Using PW91 in GPAW, we calculated the band gap and effective hole mass of 9 crystals that contain lithium, and the results are collected in the table below. The crystal structures had already been relaxed with PBE before these calculations were made.

```
crystal              band gap (eV)  hole mass (mₑ)
Li2Pt4BiAsO8 (P4mm)            0.5            0.59
LiAg3Br2Cl2 (P4mm)             0.8            0.57
Li2TaCo3O8 (R-3m)              1.0            2.72
BaLi2SnSe4 (I-42m)             1.6            0.76
Li16Sb2N8O (R-3)               2.4            0.83
Li2TaAsO6 (R3)                 2.7            2.43
LiHf2BiO6 (C2/m)               3.2            2.12
Li16Ta2N8O (R-3)               3.4            2.87
Li16Nb2N8O (R-3)               3.5            2.92
```

A larger band gap tends to go with a larger effective hole mass in this table. The trend is not without exceptions. The band gap of Li16Sb2N8O is larger than that of Li2TaCo3O8, 2.4 eV compared with 1.0 eV, but the effective hole mass of Li16Sb2N8O is smaller: 0.83 mₑ against 2.72 mₑ. If the table is split in two, the 3 crystals that contain tantalum average 2.67 mₑ in effective hole mass, while the remaining ones average 1.30 mₑ. For effective hole mass, Li16Nb2N8O sits at the upper end of the table with 2.92 mₑ and LiAg3Br2Cl2 at the lower end with 0.57 mₑ. Measured band gaps are usually larger than those that PW91 predicts. Calculations of this kind cannot tell us whether all of these crystals can actually be made, and some of them exist only on paper.